In this section we look at 12 crystals that contain oxygen, whose effective electron mass, volume per atom, density and band gap were calculated with rVV10+U in the unnamed code and are given in the table below. We should keep in mind that such calculations say nothing about whether every one of these crystals can be made. Some of them are known only on paper.

| crystal | electron mass (mₑ) | volume per atom (Å³) | density (g/cm³) | band gap (eV) |
|---|---|---|---|---|
| ZrHf3O8 (I-42m) | 0.919 | 11.6 | 9.040 | 4.38 |
| Hf3TiO8 (I-42m) | 3.654 | 11.3 | 8.707 | 3.59 |
| BaSrZrHfO6 (Pmmm) | 0.511 | 14.8 | 6.625 | 3.43 |
| Hf3SnO8 (I-42m) | 0.621 | 11.7 | 9.275 | 3.41 |
| YScAl2O6 (I-42m) | 1.116 | 10.0 | 4.704 | 2.95 |
| YAl2BiO6 (I-42m) | 0.310 | 10.8 | 6.906 | 2.66 |
| BaSrZrTiO6 (Pmmm) | 0.693 | 13.8 | 5.527 | 2.49 |
| YTiAl2O6 (I-42m) | 1.480 | 10.0 | 4.778 | 2.45 |
| HfTiPb2O6 (Pmm2) | 0.316 | 14.0 | 8.726 | 2.39 |
| ZrTiPb2O6 (Pmm2) | 0.322 | 14.2 | 7.594 | 2.37 |
| BaSrZrPbO6 (Pmmm) | 0.303 | 15.5 | 6.655 | 1.38 |
| KLaSn2O6 (P4/mmm) | 0.186 | 14.0 | 6.079 | 1.06 |

In the table, Hf3TiO8 has the largest effective electron mass and KLaSn2O6 the smallest, with values of 3.654 mₑ and 0.186 mₑ respectively. The table suggests that the effective electron mass generally follows the band gap: crystals whose band gap is larger mostly have an effective electron mass that is larger too. Looking closely, BaSrZrHfO6 and YTiAl2O6 do not fit the pattern. The band gap is 3.43 eV for BaSrZrHfO6 and 2.45 eV for YTiAl2O6, while the effective electron mass is 0.511 mₑ for BaSrZrHfO6 and 1.480 mₑ for YTiAl2O6, so the effective electron mass of BaSrZrHfO6 is smaller.